We consider 12 crystals that contain tin. Their effective electron mass and minimum direct gap were calculated with VASP at the LAK level and are listed below. The calculations use structures that had previously been relaxed with r2SCAN+D3(BJ).

```
crystal     structure  electron mass (mₑ)  minimum direct gap (eV)
Sn3Se4S2         P3m1                0.40                    1.553
Pt2Sn2SeS7         Cm                0.52                    1.789
SnSeS          P6_3mc                0.37                    1.647
MgSn5O6          P4mm                0.38                    1.721
ZnSn3O4          Pmm2                0.46                    1.852
MgSnO2           Imma                0.81                    2.082
ZrHfSnS6         P3m1                0.66                    2.102
ZrSn3Se8        P-3m1                0.46                    0.734
SnBr4          P2_1/c                0.67                    3.225
ZrHfSnSe6        P3m1                0.49                    1.529
MgCd2SnO4        Amm2                0.38                    0.891
Sn2Se3S        P2_1/m                0.37                    1.293
```

The minimum direct gap is largest for SnBr4, at 3.225 eV, and smallest for ZrSn3Se8, at 0.734 eV. A tendency can be seen in the table: a larger effective electron mass mostly comes with a larger minimum direct gap.

ZrSn3Se8 and SnSeS form an exception: with effective electron mass values of 0.46 mₑ and 0.37 mₑ, the minimum direct gap of ZrSn3Se8 (0.734 eV) is smaller than that of SnSeS (1.647 eV). The 6 crystals that contain selenium have a mean minimum direct gap of 1.424 eV, while the others have one of 1.979 eV. The effective electron mass of ZrHfSnS6, 0.66 mₑ, lies close to that of SnBr4, 0.67 mₑ. The minimum direct gap, however, is 2.102 eV for ZrHfSnS6 and 3.225 eV for SnBr4.